# Crystals that contain zinc: calculated bulk modulus and formation energy

Listed below are 9 crystals that contain zinc, each with its bulk modulus and formation energy as calculated with PET-OMAD-S in UPET.

\begin{tabular}{lrrr}
\hline
crystal & structure & bulk modulus (GPa) & formation energy (eV/atom) \\
\hline
Zn2Pb2Te3S & Pm & 37.9 & -0.35 \\
Mg7Zn & P-6m2 & 38.7 & 0.00 \\
Zn2SiSnBi4 & I-4 & 42.5 & 0.18 \\
HgZnTe2 & P3m1 & 43.2 & -0.25 \\
Zn2Cd2Te3S & Cm & 47.9 & -0.43 \\
Mg2ZnCd4Se7 & R3m & 50.8 & -0.75 \\
Mg4ZnHgSe2S4 & Cm & 55.0 & -1.05 \\
ZnBe2Cd4HgSe8 & Cm & 55.3 & -0.53 \\
LiYZnP2 & Pmmm & 80.5 & -0.78 \\
\hline
\end{tabular}

Where the bulk modulus is higher, the formation energy is usually lower. Against this tendency, Zn2SiSnBi4 has a higher bulk modulus than Zn2Pb2Te3S (42.5 GPa against 37.9 GPa) but a higher formation energy (0.18 eV/atom against -0.35 eV/atom). On average, the formation energy is -0.78 eV/atom for the 3 crystals that contain selenium, against -0.27 eV/atom for the rest. The formation energy ranges from -1.05 eV/atom for Mg4ZnHgSe2S4 to 0.18 eV/atom for Zn2SiSnBi4.